### Density of states near the Fermi level, volume per atom and net spin moment per atom across crystals of four elements

Calculations with vdW-DF-cx in SIESTA 5.4.2 supplied the density of states near the Fermi level, volume per atom and net spin moment per atom shown for the 8 crystals of four elements in this table.

```
crystal            DOS within 0.2 eV of the Fermi level (states/eV per atom)  volume per atom (Å³)  net moment per atom (μB)
AlFeBi2O6 (C2/m)                                                        0.30                  11.1                      0.23
FeCoCuPd (Pmmm)                                                         0.82                  12.2                      1.22
CoNiPdPt (Pmmm)                                                         1.43                  12.9                      0.83
MnNiPdPt (Pmmm)                                                         0.94                  13.4                      1.17
CoAgPdSn (Pm)                                                           0.93                  15.8                      0.34
VPtTe2S2 (P2/m)                                                         0.48                  21.8                      0.25
FePb2TeSe2 (P3m1)                                                       0.79                  26.4                      0.67
ScVAs2I2 (Cm)                                                           0.33                  28.3                      0.33
```

The density of states near the Fermi level and the net spin moment per atom move largely in step, and a larger net spin moment per atom is found mostly among the crystals whose density of states near the Fermi level is higher. Compare CoNiPdPt with FeCoCuPd. The former has the higher density of states near the Fermi level, 1.43 states/eV per atom against 0.82 states/eV per atom, but its net spin moment per atom is smaller, 0.83 μB against 1.22 μB. Although MnNiPdPt and CoAgPdSn are almost equal in density of states near the Fermi level (0.94 states/eV per atom and 0.93 states/eV per atom), they differ markedly in net spin moment per atom (1.17 μB and 0.34 μB). Of the crystals in the table, CoNiPdPt has the highest density of states near the Fermi level, at 1.43 states/eV per atom, and AlFeBi2O6 has the lowest, at 0.30 states/eV per atom. Separating out the 4 crystals that contain palladium gives a mean density of states near the Fermi level of 1.03 states/eV per atom for that group and 0.47 states/eV per atom for the remainder.